### How crystals that contain tungsten compare in bulk modulus and minimum optical phonon frequency

The table below lists the bulk modulus and minimum optical phonon frequency of 8 crystals that contain tungsten, all calculated with PBE in SIESTA.

| crystal | structure | bulk modulus (GPa) | min. optical phonon at Γ (cm⁻¹) |
|---|---|---|---|
| NiPtW2 | Pmmm | 290.0 | 86.4 |
| W3P2C | R32 | 271.8 | 121.5 |
| NbW3 | Fm-3m | 271.7 | 170.1 |
| NbWO4 | Cmmm | 259.6 | 124.2 |
| TiNbW2O8 | Pmmm | 249.4 | 32.4 |
| TiWO4 | Cmmm | 238.4 | 139.1 |
| MnWO4 | Cmmm | 127.2 | 101.6 |
| TiAl6W | P4/mmm | 124.0 | 127.6 |

The highest bulk modulus belongs to NiPtW2 (290.0 GPa) and the lowest to TiAl6W (124.0 GPa). We find no obvious pattern linking the bulk modulus to the minimum optical phonon frequency across the table.